**Point defects in crystals that contain antimony: maximum gap near the Fermi level and change in volume per atom**

For 10 point defects in crystals that contain antimony, the table gives the maximum gap near the Fermi level and change in volume per atom as rev-vdW-DF2 calculations in VASP yield them.

| crystal | crystal structure | defect | max. gap near the Fermi level (eV) | change in volume (%) |
|---|---|---|---|---|
| ScGe2SbTe5 | P3m1 | S-doped, cell of 36 atoms | 0.3 | -1.2 |
| YGe2SbTe5 | P3m1 | Pb-doped, cell of 36 atoms | 0.5 | 0.5 |
| GeSb2Te4 | R3m | 6.25% I | 0.2 | 0.8 |
| BiSbTe2Se | Cm | Cd-doped, cell of 30 atoms | 0.5 | -1.6 |
| GeBi2Sb2Te7 | P3m1 | 4.76% P | 0.3 | -2.5 |
| SbSI | Pnma | Mg-doped, cell of 24 atoms | 1.6 | -0.4 |
| Sb2Se3 | Pnma | 6.25% Si | 0.3 | -0.8 |
| GeBiSbTe4 | R3m | P-doped, cell of 28 atoms | 0.4 | -2.5 |
| Sb2Te3 | R-3m | Mg-doped, cell of 35 atoms | 0.3 | -1.6 |
| Sb2S3 | C2/m | Mg-doped, cell of 30 atoms | 0.8 | -2.8 |

Mg-doped SbSI has the largest maximum gap near the Fermi level in the table, 1.6 eV, and GeSb2Te4 with 6.25% I the smallest, 0.2 eV. Across the table, the change in volume per atom and the maximum gap near the Fermi level appear unrelated. Of the crystals in the table, 7 contain tellurium. Their mean maximum gap near the Fermi level is 0.4 eV, against 0.9 eV for the remainder.